# Crystals of four elements: density of states near the Fermi level and net spin moment per atom

We calculated the density of states near the Fermi level and net spin moment per atom of 7 crystals of four elements with PBEsol, using VASP 6.6.1, and collected the results in the table below.

```
crystal     structure  DOS within 0.2 eV of the Fermi level (states/eV per atom)  net moment per atom (μB)
LaCrAsS        P4/nmm                                                      0.234                      0.00
Zn4CdCoAu2       R-3m                                                      0.390                      0.09
Fe2CoPtB4          Pm                                                      0.519                      0.12
K2OsBr2Cl4       Imm2                                                      0.539                      0.22
ZrTi3CrN5        I4mm                                                      0.368                      0.24
Mn6GaInN2      P4/mmm                                                      0.802                      0.70
CoNiPdPt         P4mm                                                      1.123                      0.82
```

By net spin moment per atom, CoNiPdPt comes out on top with 0.82 μB and LaCrAsS at the bottom with 0.00 μB. The density of states near the Fermi level mostly goes up with the net spin moment per atom. ZrTi3CrN5 and Fe2CoPtB4 run the other way. The net spin moment per atom of ZrTi3CrN5, at 0.24 μB, is larger than the 0.12 μB of Fe2CoPtB4, yet the density of states near the Fermi level of ZrTi3CrN5 is lower, at 0.368 states/eV per atom against 0.519 states/eV per atom.